This table covers 12 crystals of two elements. It shows minimum direct gap, heat capacity at 300 K and entropy at 298 K. These were computed with PBEsol, using VASP 6.6.1.

| crystal | structure | minimum direct gap (eV) | isobaric heat capacity at 300 K (J/(K·mol of atoms)) | entropy at 298 K (J/(K·mol of atoms)) |
|---|---|---|---|---|
| BaH2 | fluorite | 1.741 | 15.47 | 19.58 |
| Ga2O3 | C2/m | 2.232 | 18.72 | 17.99 |
| IrF3 | R-3c | 1.202 | 20.08 | 21.94 |
| ZnO | wurtzite | 0.681 | 20.16 | 22.62 |
| AlP | zinc blende | 3.152 | 20.66 | 21.29 |
| Al2Se3 | R-3c | 1.381 | 23.21 | 29.94 |
| Li3Bi | Fm-3m | 1.115 | 23.24 | 29.95 |
| LaCl3 | P6_3/m | 4.053 | 24.12 | 34.58 |
| CdS | NiAs type | 0.630 | 24.63 | 38.86 |
| Na2Se | antifluorite | 2.007 | 24.73 | 37.17 |
| Sr2Ge | Pnma | 0.295 | 24.89 | 44.89 |
| RbF | rock salt | 5.728 | 25.23 | 40.17 |

RbF has the largest minimum direct gap, at 5.728 eV. Sr2Ge has the smallest, at 0.295 eV. In this table, minimum direct gap and entropy at 298 K show no clear relation.